Minimum direct gaps for a set of crystals that contain aluminium

We consider 14 crystals that contain aluminium. Their minimum direct gaps, given in the table, are results of PW91 calculations carried out in GPAW 26.7.0. All structures entered the calculations in the form obtained from an earlier relaxation with PBEsol. The column of mean atomic masses is derived from the formulas and not from the calculations.

```
crystal    structure  minimum direct gap (eV)  mean atomic mass (u)
InAlSb2        I-42d                    0.562                  96.3
AlInAsP           Pm                    1.076                  61.9
Al2GaAs3        P3m1                    1.129                  58.1
AlBiO3           R3c                    2.989                  56.8
Al2HgS4          I-4                    2.265                  54.7
AlIn3N4         C2/m                    1.395                  53.4
AlBiO4        P3_221                    1.336                  50.0
AlGa2InS6         Cm                    1.534                  47.4
ScAlCu2O4       P312                    2.256                  32.9
AlCuO2        Pna2_1                    0.662                  30.6
AlAsO4        P3_221                    4.160                  27.7
ScAlN2          R-3m                    2.588                  25.0
AlF3            R-3c                    7.844                  21.0
AlB5N6            R3                    5.666                  13.8
```

On the whole, crystals with a larger minimum direct gap have a lower mean atomic mass. One exception is AlBiO3. Its minimum direct gap of 2.989 eV exceeds the 0.662 eV of AlCuO2, while its mean atomic mass, at 56.8 u, is higher than that of AlCuO2, at 30.6 u. Among these crystals, AlF3 has the largest minimum direct gap and InAlSb2 the smallest.